Below are 8 crystals that contain arsenic. For each, the table gives elastic constant C33, elastic constant C11 and minimum direct gap, calculated with r2SCAN+D3(BJ) in GPAW 26.7.0.

| crystal | structure | C33 (GPa) | C11 (GPa) | minimum direct gap (eV) |
|---|---|---|---|---|
| AlBAs2 | R3m | 244.7 | 175.31 | 0.923 |
| AlGa2As3 | I-4m2 | 119.3 | 149.31 | 1.472 |
| GaAs | wurtzite | 170.6 | 146.09 | 1.081 |
| Al3As2P | P3m1 | 165.2 | 155.16 | 2.791 |
| AsI3 | R-3 | 13.2 | 26.21 | 2.443 |
| AlGaInAs3 | P3m1 | 153.0 | 125.37 | 0.471 |
| AlAs | wurtzite | 164.8 | 142.89 | 2.332 |
| Al3BAs2P2 | P3m1 | 225.1 | 164.44 | 0.979 |

As a rule, a higher elastic constant C33 goes with a higher elastic constant C11. Some crystals may not follow it. One exception is AlAs compared with AlGa2As3. The elastic constant C33 of AlAs is higher (164.8 GPa against 119.3 GPa). Its elastic constant C11, 142.89 GPa, is still lower than the 149.31 GPa of AlGa2As3.